**The maximum gap near the Fermi level and maximum atomic spin moment of point defects in crystals that contain zinc**

Calculations with PBE+U in SIESTA 5.4.2 yield the maximum gap near the Fermi level and maximum atomic spin moment of the 6 point defects in crystals that contain zinc in the table. The geometries come from an earlier relaxation with PBE.

```
crystal   crystal structure                        defect  max. gap near the Fermi level (eV)  max. spin moment of an atom (μB)
Mn3Zn2O8             P6_3mc    Al-doped, cell of 26 atoms                                0.82                              3.33
ZnBeO2                I-42d    Cu-doped, cell of 32 atoms                                1.40                              0.55
MnZnF4                 Cmmm  Mn vacancy, cell of 23 atoms                                2.29                              4.74
TiZnO3               Pna2_1    Al-doped, cell of 40 atoms                                3.24                              0.16
V2Zn3O8                Cmce    Al-doped, cell of 26 atoms                                2.55                              0.33
V2ZnO6                   C2    Hf-doped, cell of 36 atoms                                2.56                              0.39
```

The maximum gap near the Fermi level of Al-doped TiZnO3, 3.24 eV, is the largest in the table, and that of Al-doped Mn3Zn2O8, 0.82 eV, is the smallest. The maximum gap near the Fermi level and the maximum atomic spin moment tend to move in opposite directions across the table. The tendency does not hold for the Mn vacancy in MnZnF4 and Al-doped Mn3Zn2O8: the maximum gap near the Fermi level of the Mn vacancy in MnZnF4 is larger (2.29 eV against 0.82 eV), but its maximum atomic spin moment, 4.74 μB, is larger than that of Al-doped Mn3Zn2O8, 3.33 μB.